Calculated band gaps of crystals that contain hydrogen

The table below gives the band gaps of 12 crystals that contain hydrogen, calculated with LDA in VASP. The crystal structures had been relaxed beforehand with HSE06+D3. I should add that the mean atomic mass comes from the formula, not from the calculations.

```
crystal               mean atomic mass (u)  band gap (eV)
SiH9C3Cl (P2_1/m)                      7.8           5.49
H6C8O (P2_1)                           7.9           2.82
H6C8S (P2_1)                           8.9           2.66
H4CSN2 (Pmc2_1)                        9.5           3.22
H4CSN2 (P2_1/c)                        9.5           4.19
H5C5SN3 (P-1)                          9.9           1.78
H5C9SClO (P-1)                        11.6           1.26
CdH14C14N2Cl2O (P-1)                  12.0           1.98
H6SeC8 (P2_1)                         12.1           2.38
H4SeC7 (Pbca)                         13.9           2.63
HC4BrN (P-1)                          20.4           1.53
HC4IN (P-1)                           27.1           1.32
```

The largest band gap belongs to SiH9C3Cl (5.49 eV), and the smallest band gap to H5C9SClO (1.26 eV). Crystals with a higher mean atomic mass tend, on the whole, to have a smaller band gap. This does not hold for H4SeC7 and H5C5SN3. The mean atomic mass of H4SeC7 is higher, at 13.9 u against 9.9 u, but its band gap is larger, at 2.63 eV against 1.78 eV.